Computed density, band gap and volume per atom of crystals of three elements

Using VASP 6.6.1 with SCAN+rVV10, we calculated the density, band gap and volume per atom of 8 crystals of three elements, and the results are collected in the table. Unlike the other columns, the mean atomic mass comes directly from the formula, not from calculation.

```
crystal	density (g/cm³)	mean atomic mass (u)	band gap (eV)	volume per atom (Å³)
MgHfN2 (P3m1)	7.871	57.70	2.81	12.173
KNbO3 (R3m)	4.649	36.00	2.69	12.860
TiSn3O8 (C222)	5.638	44.33	3.30	13.057
HfPbO4 (I4_1md)	9.520	74.95	1.17	13.073
ScIn3N4 (P-43m)	6.087	55.68	1.38	15.191
CoSnPb (Ima2)	11.249	128.28	0.00	18.936
CdPbS2 (P4/mmm)	6.883	95.93	0.00	23.144
AlGaTe5 (I-4)	5.520	104.96	1.39	31.572
```

Across the table, band gap mostly falls as mean atomic mass increases, so a higher mean atomic mass tends to mean a smaller band gap. Consider AlGaTe5 and HfPbO4. Although the mean atomic mass of AlGaTe5 is higher (104.96 u against 74.95 u), its band gap is larger: 1.39 eV against 1.17 eV. The 3 crystals that contain lead have a mean band gap of 0.39 eV, the others one of 2.31 eV.